Table 1 gives calculated values of formation energies for 10 crystals that contain titanium. The calculations used PBE and were run in VASP 6.6.1. Unlike the other columns, the mean atomic mass comes from the formula alone.

```
crystal       structure  mean atomic mass (u)  formation energy (eV/atom)
SrTi2PbO6        Pmn2_1                 48.65                       -2.73
HfTi2RuO8          P422                 41.94                       -2.45
TiMo2N3           P-6m2                 46.96                       -0.78
Ti3Ta3Si2C4        P3m1                 65.89                       -0.76
Ti3Ta3Cu2Ru4      P-3m1                101.49                       -0.36
Ti18Fe5Sn4           Pm                 59.84                       -0.27
TiCu2Ir           F-43m                 91.79                       -0.27
TiMnSn             P321                 73.84                       -0.09
Hf5Ti5Nb2            Pm                109.80                        0.07
ScTi4Ta           F-43m                 69.56                        0.26
```

The formation energy ranges from -2.73 eV/atom for SrTi2PbO6 to 0.26 eV/atom for ScTi4Ta. Crystals with a higher formation energy tend to have a higher mean atomic mass. A counterexample is found in ScTi4Ta and Ti3Ta3Cu2Ru4. With 0.26 eV/atom against -0.36 eV/atom, ScTi4Ta has the higher formation energy. With 69.56 u against 101.49 u, its mean atomic mass is still lower than that of Ti3Ta3Cu2Ru4. Whether every crystal listed here can be synthesised is not settled by such calculations. Some are known only from theory.